Crystals of space group P4/nmm: band gaps

This table brings together 8 crystals of space group P4/nmm and their band gaps. The numbers come from HSEsol calculations run in VASP. The atomic positions and cell shapes were relaxed in advance, using PBEsol. The mean atomic mass is not a result of the calculations. It follows directly from the formula.

| crystal | mean atomic mass (u) | band gap (eV) |
|---|---|---|
| SrClF | 47.36 | 7.18 |
| CaClF | 31.51 | 7.13 |
| BaClF | 63.93 | 6.67 |
| BaIF | 94.41 | 4.79 |
| KLiTe | 57.88 | 3.26 |
| KMgBi | 90.79 | 1.00 |
| KZnBi | 104.49 | 0.00 |
| NaSnSb | 87.82 | 0.00 |

Here is a series in which a single element moves down its group: CaClF 7.13 eV, SrClF 7.18 eV, BaClF 6.67 eV. The band gap follows no steady direction. On the whole, crystals with a larger band gap have a lower mean atomic mass, though not every pair follows this. Not every crystal fits, though. BaIF has a larger band gap than NaSnSb (4.79 eV against 0.00 eV), yet a higher mean atomic mass (94.41 u against 87.82 u). The 4 crystals that contain fluorine have a mean band gap of 6.44 eV. The others average 1.06 eV.